The values of volumes per atom shown here for 13 crystals of space group Cm come from PBEsol calculations carried out in GPAW. No calculation is needed for the mean atomic mass, which is fixed by the chemical formula.

```
crystal        volume per atom (Å³)  mean atomic mass (u)
Mg2CdHgTe4                     33.7                   109
Mg2ZnPbTe4                     32.1                   104
Ba3CdSiGe4                     26.6                    94
CdFeSe2                        24.2                    82
Zn3Cd3TeSe3S2                  24.8                    80
Cu2HgGeTeS3                    21.5                    78
Zn2CdHgS4                      22.0                    72
Ga7Ge5                         18.3                    71
Mg4IBr7                        26.8                    65
BaSrZrHfO6                     14.1                    59
MgCdO2                         13.8                    42
MgZn2O3                        11.8                    34
Al2InB3N6                       9.8                    24
```

A higher mean atomic mass tends to go with a larger volume per atom, although not in every case. Comparing CdFeSe2 and Mg4IBr7 shows an exception. The mean atomic mass is higher for CdFeSe2 (82 u) than for Mg4IBr7 (65 u). The volume per atom, however, is smaller for CdFeSe2 (24.2 Å³) than for Mg4IBr7 (26.8 Å³). Of the crystals in the table, 3 contain oxygen. Their mean volume per atom is 13.2 Å³, while that of the others is 24.0 Å³.